Below are the volume per atom and elastic constant C13 of 21 crystals that contain carbon. These were computed, not measured. We used SevenNet-0 as run in SevenNet 0.13.0.

| crystal | structure | volume per atom (Å³) | C13 (GPa) |
|---|---|---|---|
| CrMoC2 | R-3m | 9.64 | 227.8 |
| ZrHfC2O8 | I-4m2 | 9.71 | 134.3 |
| Ti2CN | P4/mmm | 9.85 | 128.3 |
| TiVCr2C2 | P4mm | 10.57 | 224.7 |
| V6CN2 | P-31m | 10.71 | 251.7 |
| Si6GeC7 | R3m | 10.74 | 91.5 |
| Ti4CN2 | I4/mmm | 11.02 | 117.1 |
| MgCoNi2C | P4/mmm | 11.03 | 89.1 |
| Ta3NbCr2C6 | P3 | 11.35 | 168.7 |
| NbSi2C3 | P3m1 | 11.65 | 133.5 |
| TiSiC2 | P-4m2 | 11.72 | 160.2 |
| Ti2Mo2SiC3 | P6_3/mmc | 11.76 | 191.2 |
| ZrHfCN | P4/mmm | 12.45 | 131.4 |
| ScZnGaC2 | P-4m2 | 13.62 | 83.6 |
| Hf2PC | P-3m1 | 15.27 | 129.1 |
| Si4Ge2SnC3 | R3m | 15.42 | 88.1 |
| Mg6Cd2CN | P4/mmm | 17.51 | 49.5 |
| In2CS | R3m | 20.92 | 38.9 |
| K2PtC2 | P-3m1 | 24.56 | 7.4 |
| CsAuC2N2 | R-3 | 31.47 | 8.6 |
| K5AuCO | R3m | 36.06 | -0.2 |

- Elastic constant C13 and volume per atom tended to move in opposite directions. A higher elastic constant C13 usually came with a smaller volume per atom.
- Ti2Mo2SiC3 went against this. Its elastic constant C13 was higher than that of Ti2CN (191.2 GPa against 128.3 GPa). Yet its volume per atom was larger: 11.76 Å³ against 9.85 Å³.
- The elastic constant C13 was highest for V6CN2 (251.7 GPa) and lowest for K5AuCO (-0.2 GPa).
- The mean elastic constant C13 was 207.1 GPa for the 3 crystals that contain chromium. It was 101.8 GPa for all other crystals.